This table contains 12 crystals that contain oxygen. Their maximum zone-centre phonon frequency without LO shift and volume per atom were computed in LAMMPS 22 Jul 2025 with rigid-ion Morse.

```
crystal	structure	max. phonon at Γ, no LO shift (cm⁻¹)	volume per atom (Å³)
SiSn3O8	P3m1	1003.83	25.6
Cu2O	Pn-3m	705.98	13.0
Ca5Zn2O7	C2/m	610.77	12.4
Ca2ZrTiO6	I4/m	933.71	12.3
MgO	R3m	689.03	12.1
SnO2	P4_2/nmc	763.45	11.8
MgZn5O6	P31m	653.03	11.7
CaZnO2	C2/m	641.66	11.6
Li4Zr2SiGeO10	P-4m2	1005.70	11.2
BaAl2SnO6	P4/mmm	847.13	10.7
TiSiSn2O8	Cmm2	918.35	10.6
Mg2ZnO3	I4/mmm	653.49	9.4
```

The volume per atom ranges from 9.4 Å³ for Mg2ZnO3 to 25.6 Å³ for SiSn3O8. The values show no evident connection between the maximum zone-centre phonon frequency without LO shift and the volume per atom. A clear difference in volume per atom is found between SiSn3O8 (25.6 Å³) and Li4Zr2SiGeO10 (11.2 Å³), despite a nearly identical maximum zone-centre phonon frequency without LO shift of 1003.83 cm⁻¹ and 1005.70 cm⁻¹. The 3 crystals that contain silicon have a mean volume per atom of 15.8 Å³. For the others, the mean is 11.7 Å³.